### Calculated density of states at the Fermi level and Drude plasma energy of crystals of two elements

For 14 crystals of two elements, the table gives the density of states at the Fermi level and Drude plasma energy obtained from PBEsol calculations in GPAW.

```
crystal  structure  DOS at the Fermi level (states/eV per atom)  Drude plasma energy (eV)
TiMo     CsCl type                                        1.808                     8.631
TaW3         Fm-3m                                        0.415                     7.282
VC       rock salt                                        0.554                     6.196
WP         WC type                                        0.374                     5.997
MnNi     CsCl type                                        0.803                     5.545
MoP        WC type                                        0.386                     5.545
YGa2        P6/mmm                                        0.425                     4.856
TiAg        P4/nmm                                        0.586                     4.012
ScAs     rock salt                                        0.132                     3.144
CaSi2         R-3m                                        0.184                     2.408
CaGe2         R-3m                                        0.155                     2.256
TaP        WC type                                        0.142                     2.144
BaSi          Cmcm                                        0.369                     2.103
VN         WC type                                        0.137                     1.732
```

Crystals with a higher Drude plasma energy mostly have a higher density of states at the Fermi level as well. An exception is WP against TiAg: WP has the higher Drude plasma energy of the two (5.997 eV against 4.012 eV), yet its density of states at the Fermi level of 0.374 states/eV per atom is lower than that of TiAg (0.586 states/eV per atom).